# Calculated bulk modulus, mean nearest-neighbour distance and shear modulus of crystals with the half-Heusler structure

In the table that follows, 9 crystals with the half-Heusler structure are listed together with their bulk modulus, mean nearest-neighbour distance and shear modulus. These values were not measured but calculated, with SevenNet-l3i5+D3(BJ) in SevenNet.

| crystal | bulk modulus (GPa) | mean nearest-neighbour distance (Å) | shear modulus (GPa) |
|---|---|---|---|
| NbRhSi | 221 | 2.53 | 46.0 |
| NbRhGe | 181 | 2.57 | 33.3 |
| HfRhBi | 145 | 2.76 | 35.1 |
| NbRhPb | 137 | 2.70 | 9.2 |
| ScPdAs | 129 | 2.65 | 16.3 |
| YNiSb | 109 | 2.72 | 37.9 |
| YPtSb | 108 | 2.83 | 40.4 |
| YPdSb | 92 | 2.83 | 34.8 |
| KNaSe | 21 | 3.12 | 5.8 |

As a tendency, the mean nearest-neighbour distance decreased across the table as the bulk modulus increased. One exception was HfRhBi: its bulk modulus was higher than that of ScPdAs (145 GPa against 129 GPa), yet its mean nearest-neighbour distance, 2.76 Å, was larger than the 2.65 Å of ScPdAs. The series YNiSb 109 GPa, YPdSb 92 GPa, YPtSb 108 GPa, in which one element moved down its group, showed no steady trend in the bulk modulus.